Here we compare 7 crystals of the WC type in terms of their density, minimum optical phonon frequency, maximum zone-centre phonon frequency without LO shift and lattice parameter c. The values were computed with PET-MAD-S 1.6, using UPET.

```
crystal,density (g/cm³),min. optical phonon at Γ (cm⁻¹),"max. phonon at Γ, no LO shift (cm⁻¹)",c (Å)
NbC,7.472,439,446,2.84
LiAl,1.748,204,422,4.60
LiPb,7.633,167,336,4.61
MgZn,4.137,141,259,4.46
LuMg,6.338,107,215,5.47
GaAg,8.587,60,150,4.54
AgSb,8.338,54,127,4.44
```

Sorting the crystals by maximum zone-centre phonon frequency without LO shift gives exactly the same order as sorting them by minimum optical phonon frequency, without a single exception. The maximum zone-centre phonon frequency without LO shift is highest for NbC (446 cm⁻¹) and lowest for AgSb (127 cm⁻¹).